For 14 crystals of space group P-6m2, basal-plane product of resistivity and mean free path, density of states near the Fermi level and c-axis Drude plasma energy were calculated with r2SCAN using the unnamed plane-wave code. The results are listed below.

```
crystal,basal-plane product of resistivity and mean free path (×10⁻¹⁶ Ω m²),DOS within 0.2 eV of the Fermi level (states/eV per atom),c-axis Drude plasma energy (eV)
Pd3Pt,4.05,2.04,5.12
Pt3Ir,4.46,1.71,6.08
RhRu5,4.84,0.87,7.37
Ir3Mo,6.03,0.80,5.02
NiCu3,6.14,0.49,5.84
TiTaRu2,7.44,0.91,3.52
Au3Pt,7.95,0.36,6.59
TiAl2Rh,8.28,0.74,3.53
TaSiC2,9.10,0.39,6.37
NbW2C3,11.01,0.35,2.00
Nb2P3,15.93,0.71,2.63
BaAlGe,18.12,0.48,2.45
LaZnAl,20.10,0.86,4.14
TiTaC2,21.56,0.27,6.76
```

Density of states near the Fermi level is highest for Pd3Pt (2.04 states/eV per atom) and lowest for TiTaC2 (0.27 states/eV per atom). In most pairs of crystals, the one with the higher density of states near the Fermi level has the smaller basal-plane product of resistivity and mean free path. The tendency does not hold for LaZnAl and Au3Pt. With density of states near the Fermi level values of 0.86 states/eV per atom and 0.36 states/eV per atom, the basal-plane product of resistivity and mean free path of LaZnAl is larger: 20.10 ×10⁻¹⁶ Ω m² against 7.95 ×10⁻¹⁶ Ω m². Of the crystals, 3 contain platinum. Their density of states near the Fermi level averages 1.37 states/eV per atom, against 0.62 states/eV per atom for the remainder. With almost equal density of states near the Fermi level (0.87 states/eV per atom, 0.86 states/eV per atom), RhRu5 and LaZnAl still differ in basal-plane product of resistivity and mean free path, at 4.84 ×10⁻¹⁶ Ω m² and 20.10 ×10⁻¹⁶ Ω m².